Crystals of two elements and their calculated volume per atom and density

Using PBE in VASP, we obtain the volume per atom and density of 11 crystals of two elements. The table below lists the results. We take the mean atomic mass directly from the formula rather than from the calculations.

<table>
<tr><th>crystal</th><th>structure</th><th>volume per atom (Å³)</th><th>mean atomic mass (u)</th><th>density (g/cm³)</th></tr>
<tr><td>ZnS4</td><td>C2</td><td>22.1</td><td>39</td><td>2.9</td></tr>
<tr><td>BN</td><td>Aem2</td><td>6.0</td><td>12</td><td>3.5</td></tr>
<tr><td>NaAg</td><td>WC type</td><td>21.5</td><td>65</td><td>5.1</td></tr>
<tr><td>SiTe2</td><td>fluorite</td><td>28.0</td><td>94</td><td>5.6</td></tr>
<tr><td>ZnSe7</td><td>Cmmm</td><td>22.4</td><td>77</td><td>5.7</td></tr>
<tr><td>Sn3Sb2</td><td>R-3c</td><td>32.3</td><td>120</td><td>6.2</td></tr>
<tr><td>SmH3</td><td>Pmma</td><td>9.9</td><td>38</td><td>6.5</td></tr>
<tr><td>CsRe</td><td>zinc blende</td><td>33.9</td><td>160</td><td>7.8</td></tr>
<tr><td>Sm3Ta</td><td>Im-3m</td><td>29.7</td><td>158</td><td>8.8</td></tr>
<tr><td>HfN</td><td>Cm</td><td>14.8</td><td>96</td><td>10.8</td></tr>
<tr><td>FeIr2</td><td>fluorite</td><td>15.2</td><td>147</td><td>16.1</td></tr>
</table>

The mean atomic mass and the volume per atom largely go together: a higher mean atomic mass usually comes with a larger volume per atom. An exception is HfN: its mean atomic mass of 96 u is higher than that of ZnS4 (39 u), while its volume per atom of 14.8 Å³ is smaller than that of ZnS4 (22.1 Å³).

Volumes from PBE tend to exceed measured ones a little, which makes the densities slightly too low.